# Comparing effective electron mass, volume per atom and density across crystals that contain calcium

For 7 crystals that contain calcium, we compute the effective electron mass, volume per atom and density with r2SCAN, using VASP, and collect the results in the table below.

\begin{tabular}{lrrrr}
\hline
crystal & structure & electron mass (mₑ) & volume per atom (Å³) & density (g/cm³) \\
\hline
CaGeN2 & R-3m & 0.3 & 17.8 & 3.278 \\
BaCaSnO4 & Cmc2\_1 & 0.4 & 15.2 & 5.630 \\
SrCaHfSnO6 & F-43m & 0.4 & 13.4 & 6.439 \\
CaHgF4 & P4/mmm & 0.5 & 14.0 & 6.276 \\
Ca2AuN & R3m & 0.2 & 20.2 & 5.976 \\
CaAlSbS & R3m & 0.8 & 30.6 & 2.996 \\
CaY4CdSe8 & F-43m & 0.3 & 29.8 & 4.536 \\
\hline
\end{tabular}

The density and the volume per atom mostly move in opposite directions: a higher density usually comes with a smaller volume per atom. The trend breaks for Ca2AuN and CaGeN2. Although the density of Ca2AuN is higher (5.976 g/cm³, compared with 3.278 g/cm³ for CaGeN2), the volume per atom of Ca2AuN is larger (20.2 Å³, compared with 17.8 Å³). Although its atoms take up more room, Ca2AuN is denser than CaGeN2 because its mean atomic mass is higher (72.8 u compared with 35.2 u). Density equals mean atomic mass over volume per atom, so this difference decides the result. The volume per atom ranges from 13.4 Å³ for SrCaHfSnO6 up to 30.6 Å³ for CaAlSbS. The calculations leave open whether each crystal can be made. Some of them are known only on paper.